This table records the degree of spin polarisation near the Fermi level and mean nearest-neighbour distance calculated for 6 crystals of three elements. GPAW was used with PBEsol throughout.

| crystal | degree of spin polarisation (%) | mean nearest-neighbour distance (Å) |
|---|---|---|
| MnAlCu2 (Heusler) | 0.33 | 2.54 |
| MnZnSe2 (P-3m1) | 7.60 | 2.65 |
| MnCrTe2 (Pmma) | 9.11 | 2.76 |
| V6GaGe (Pm-3) | 10.04 | 2.41 |
| ScHfFe4 (F-43m) | 21.25 | 2.57 |
| InCoAu (P6_3/mmc) | 47.97 | 2.63 |

No crystal in the table had a mean nearest-neighbour distance above that of MnCrTe2, which was 2.76 Å, or below that of V6GaGe, which was 2.41 Å. Sorting the crystals by mean nearest-neighbour distance did not bring the degrees of spin polarisation near the Fermi level into any clear order.